## Volume per atom, elastic constant C44 and elastic constant C12 of crystals of two elements

Using UPET with PET-OMat-S, we computed the volume per atom, elastic constant C44 and elastic constant C12 of 11 crystals of two elements, and the table reports the results.

| crystal | structure | volume per atom (Å³) | C44 (GPa) | C12 (GPa) |
|---|---|---|---|---|
| RuGe2 | fluorite | 17.5 | 22 | 109.77 |
| MgSc | CsCl type | 23.3 | 49 | 42.24 |
| CoW15 | Pm-3m | 15.9 | 133 | 199.61 |
| Ni4Rh | R-3m | 11.6 | 92 | 146.90 |
| Mn2Mo | P6_3/mmc | 12.3 | 83 | 194.05 |
| AlCu | CsCl type | 13.2 | 56 | 123.43 |
| InPd4 | P-6m2 | 16.7 | 39 | 106.64 |
| GaP | Pa-3 | 19.2 | 60 | 35.08 |
| InFe3 | Cu3Au type | 13.8 | 98 | 109.62 |
| NiAg | WC type | 14.3 | 39 | 105.32 |
| Ru3O4 | Fd-3m | 11.5 | 1 | 233.07 |

Of all entries, MgSc shows the largest volume per atom and Ru3O4 the smallest, at 23.3 Å³ and 11.5 Å³ respectively. A higher elastic constant C12 is mostly accompanied by a smaller volume per atom in this set, though not in every case. Compared with NiAg, RuGe2 has a higher elastic constant C12 (109.77 GPa versus 105.32 GPa) but a volume per atom that is larger (17.5 Å³ versus 14.3 Å³), contrary to the general tendency. One more departure from the trend concerns CoW15 and AlCu, where the crystal with the higher elastic constant C12, CoW15 at 199.61 GPa against 123.43 GPa, does not have the expected volume per atom: its value of 15.9 Å³ is larger than the 13.2 Å³ found for AlCu.